**Calculated bulk modulus, band gap, formation energy and shear modulus for crystals that contain calcium**

The table below lists the bulk modulus, band gap, formation energy and shear modulus of 15 crystals that contain calcium, all calculated with LDA in the unnamed code. A word of caution: whether each of these crystals can be made is not something these calculations show. Some exist only on paper.

```
crystal                 bulk modulus (GPa)  band gap (eV)  formation energy (eV/atom)  shear modulus (GPa)
CaSn2PbO6 (P4/mmm)                     177           1.89                       -2.03                   91
CaBiAsO6 (P312)                        113           1.76                       -1.85                   54
CaSeS (Cc)                              54           0.68                       -1.41                   25
SrCaSn2O6 (P4/mmm)                     175           1.87                       -2.47                   93
CaHfNi2C2 (P-4m2)                      146           0.00                       -0.32                   63
BaCaTiRuO6 (Pmmm)                      209           0.00                       -2.82                   93
Ba2SrCaTi4O12 (I4/mmm)                 199           1.84                       -3.51                  115
Ca2TiRuO6 (P4/mmm)                     215           0.00                       -2.79                   95
Ca2HfSnO6 (C2/m)                       181           4.14                       -3.14                   90
CaTi2PbO6 (P4/mmm)                     205           1.92                       -3.04                  110
CaMoO4 (I4_1/a)                         95           3.35                       -2.85                   38
CaCoNiSi2 (I-4m2)                      127           0.00                       -0.72                   66
Ca2WMoO8 (I-4)                          95           3.58                       -2.91                   33
CaCoNiSn2 (I-4m2)                       88           0.00                       -0.32                   19
CaSiF6 (Fm-3m)                          78           7.44                       -3.76                   30
```

The bulk modulus and the shear modulus broadly move together here. Where the bulk modulus is higher, the shear modulus is mostly higher too. The tendency does not hold for BaCaTiRuO6 and Ba2SrCaTi4O12. The bulk modulus of BaCaTiRuO6 is higher, 209 GPa compared with 199 GPa, but its shear modulus, 93 GPa, is lower than that of Ba2SrCaTi4O12, 115 GPa.